Each of the 12 crystals that contain gallium in the table was calculated with PET-OMat-S in UPET, and the rows give the resulting elastic constant C12, elastic constant C44, elastic constant C13 and elastic constant C33.

```
crystal,C12 (GPa),C44 (GPa),C13 (GPa),C33 (GPa)
Al3Ga3Sb5P (P3m1),32.9,24.04,23,103.59
GaFe6Si (R-3m),112.0,57.08,77,346.67
Y2ScGaN4 (R-3m),125.1,66.20,81,334.64
GaInO3 (P6_3/mmc),132.2,86.97,117,249.02
Cr4GaInC2 (P-6m2),66.1,99.55,93,257.55
Al2GaTlSb4 (P-4m2),17.1,30.50,32,61.00
Al2GaInSb4 (P-4m2),17.0,31.87,33,66.04
AlGa6Sb7 (R3m),26.5,26.69,21,96.48
AlGaIn2P4 (P3m1),44.6,32.41,35,140.39
Cr6GaSi (R-3m),85.6,88.17,69,301.29
HfZnGa2N4 (I-42m),120.5,81.71,124,231.17
AlGa3InN5 (R3m),131.3,107.10,74,457.36
```

- In the elastic constant C44 column, the top value is found for AlGa3InN5 and the bottom value for Al3Ga3Sb5P, 107.10 GPa and 24.04 GPa respectively.
- In most pairs of crystals, the one with the higher elastic constant C33 also has the higher elastic constant C44.
- Compare GaFe6Si with GaInO3: although GaFe6Si has the higher elastic constant C33, 346.67 GPa as opposed to 249.02 GPa, its elastic constant C44 (57.08 GPa) is lower than that of GaInO3 (86.97 GPa).
- The comparison of Al3Ga3Sb5P with Al2GaTlSb4 shows yet another exception of the same kind. With 103.59 GPa, Al3Ga3Sb5P has the higher elastic constant C33 (against 61.00 GPa for Al2GaTlSb4), and still its elastic constant C44, 24.04 GPa, is lower than the 30.50 GPa obtained for Al2GaTlSb4.
- For the 4 crystals that contain antimony, the elastic constant C44 averages 28.27 GPa. The others average 77.40 GPa.